# Crystals of space group P3m1 and their minimum direct gaps

The table below covers 10 crystals of space group P3m1. The minimum direct gaps in it were calculated with LAK, using VASP. One thing to keep in mind: the structures were relaxed beforehand with a different method, r2SCAN. The mean atomic mass isn't something we calculated. It follows directly from the formula.

| crystal | minimum direct gap (eV) | mean atomic mass (u) |
|---|---|---|
| Si5Ge | 1.52 | 35.5 |
| AlIn2Sb3 | 0.77 | 103.7 |
| Al5InAs6 | 1.87 | 58.3 |
| Si11Ge | 1.64 | 31.8 |
| MgZn2O3 | 1.90 | 33.8 |
| Al5InP6 | 2.52 | 36.3 |
| Al5InN6 | 2.15 | 27.8 |
| CdS | 1.89 | 72.2 |
| Zn2CdHg3S6 | 0.89 | 86.4 |
| Al5InSb6 | 1.10 | 81.7 |

- A crystal with a larger minimum direct gap here usually has a lower mean atomic mass, though it isn't a strict rule.
- Against the trend, Al5InP6 has a larger minimum direct gap than Si11Ge, 2.52 eV against 1.64 eV, and a mean atomic mass that is higher, 36.3 u against 31.8 u.
- The minimum direct gap spans from 0.77 eV for AlIn2Sb3 up to 2.52 eV for Al5InP6.
- For MgZn2O3 and CdS the minimum direct gap hardly differs (1.90 eV and 1.89 eV), while the mean atomic mass clearly does (33.8 u and 72.2 u).
- Here's a series where only one element changes, moving down its group: Al5InN6 2.15 eV, Al5InP6 2.52 eV, Al5InAs6 1.87 eV, Al5InSb6 1.10 eV. The minimum direct gap goes up at some steps and down at others.